# Band gap and mean nearest-neighbour distance of sheets that contain germanium

The following table holds calculated values. It gives the band gap and mean nearest-neighbour distance for 7 sheets that contain germanium. The calculations used rVV10 in Quantum ESPRESSO 7.5.

| crystal | form | band gap (eV) | mean nearest-neighbour distance (Å) |
|---|---|---|---|
| Sc2GeTe2Se2 | single layer | 0.0 | 2.77 |
| GeSb2Te2Se2 | single layer | 0.4 | 2.91 |
| GeBi2Te2Se2 | single layer | 0.3 | 2.96 |
| GeBi2Te3Se | single layer | 0.6 | 3.02 |
| GeSb2Te4 | single layer | 0.3 | 3.02 |
| Ge3SnI8 | 2 layers | 1.8 | 3.07 |
| GeBi2Te4 | 2 layers | 0.6 | 3.09 |

The largest band gap belongs to Ge3SnI8. The smallest band gap belongs to Sc2GeTe2Se2. In most cases, the crystal with the larger band gap also has the larger mean nearest-neighbour distance.

Compare GeSb2Te2Se2 with GeSb2Te4. The band gap is larger for GeSb2Te2Se2 (0.4 eV against 0.3 eV). The mean nearest-neighbour distance is smaller for GeSb2Te2Se2 (2.91 Å against 3.02 Å). This runs against the tendency. The 4 crystals that contain selenium have a mean band gap of 0.3 eV. The remaining crystals have a mean of 0.9 eV.